### Table of lattice parameters a for crystals of space group R3m that contain antimony

Below, the lattice parameters a are listed for 11 crystals of space group R3m that contain antimony. These values were obtained from calculations with vdW-DF-C09 in SIESTA 5.4.2. No calculation was needed for the mean atomic mass, since it follows from the formula.

```json
[
  {"crystal": "GaAlSb2", "mean atomic mass (u)": 85.1, "a (Å)": 4.369},
  {"crystal": "SiPbSb2", "mean atomic mass (u)": 119.7, "a (Å)": 4.151},
  {"crystal": "AlSbTe3", "mean atomic mass (u)": 106.3, "a (Å)": 4.131},
  {"crystal": "Ga5SbAs4", "mean atomic mass (u)": 77.0, "a (Å)": 4.110},
  {"crystal": "AlBSb2", "mean atomic mass (u)": 70.3, "a (Å)": 4.041},
  {"crystal": "GaBSb2", "mean atomic mass (u)": 81.0, "a (Å)": 4.025},
  {"crystal": "InBSbP", "mean atomic mass (u)": 69.6, "a (Å)": 3.940},
  {"crystal": "ScGeSbSe4", "mean atomic mass (u)": 79.3, "a (Å)": 3.900},
  {"crystal": "InBSbN", "mean atomic mass (u)": 65.3, "a (Å)": 3.655},
  {"crystal": "AlBSbN", "mean atomic mass (u)": 43.4, "a (Å)": 3.429},
  {"crystal": "InBSbAs", "mean atomic mass (u)": 80.6, "a (Å)": 3.348}
]
```

Where the lattice parameter a is larger, the mean atomic mass is mostly higher too. An exception is seen with InBSbP and InBSbAs: InBSbP has the larger lattice parameter a (3.940 Å against 3.348 Å), yet its mean atomic mass (69.6 u) is lower than that of InBSbAs (80.6 u). A mean lattice parameter a of 3.740 Å is found for the 6 crystals that contain boron, compared with 4.132 Å for the rest. When one element is exchanged for heavier members of the same group, as in InBSbN 3.655 Å, InBSbP 3.940 Å, InBSbAs 3.348 Å, the lattice parameter a does not rise or fall throughout. The lattice parameter a ranges from 3.348 Å for InBSbAs to 4.369 Å for GaAlSb2.